Gathered in the table are 15 films that contain carbon, together with their mean nearest-neighbour distance and surface energy as calculated with UPET using PET-OMAD-S.

```
crystal,crystal structure,film,mean nearest-neighbour distance (Å),surface energy (J/m²)
VGaC2(11-20),P6_3mc,6.6 Å,1.873,2.0
Si3GeSnC3(11-20),P3m1,8.3 Å,1.951,1.0
Si3C(11-20),P3m1,5.1 Å,1.973,1.0
HfTiCN(11-20),R3m,6.3 Å,2.011,3.3
Ti2CN(11-20),R-3m,7.5 Å,2.031,3.5
SnGeSiC(11-20),P3m1,7.5 Å,2.047,1.0
HfTiC(11-20),R3m,6.3 Å,2.076,2.7
Al2CS(11-20),R-3m,6.4 Å,2.082,1.6
Nb6C5(110),C2/m,13.6 Å,2.103,2.8
Ge3C(11-20),P3m1,9.0 Å,2.135,0.5
Hf5C2N3(100),R-3m,11.2 Å,2.161,3.7
HfTaNbC3(010),Imm2,9.0 Å,2.171,1.7
Si3Ge3SnC(010),Cm,3.8 Å,2.178,1.0
ZrHfC2(110),P4/mmm,4.6 Å,2.195,1.8
Hf3CN2(110),I4/mmm,6.9 Å,2.217,1.6
```

At one end of the range of surface energies stands Hf5C2N3(100) with 3.7 J/m², at the other Ge3C(11-20) with 0.5 J/m². The mean nearest-neighbour distances do not follow the surface energies in any recognisable way across these crystals. A mean surface energy of 3.2 J/m² is found for the 3 crystals that contain titanium, whereas the others reach an average of 1.6 J/m².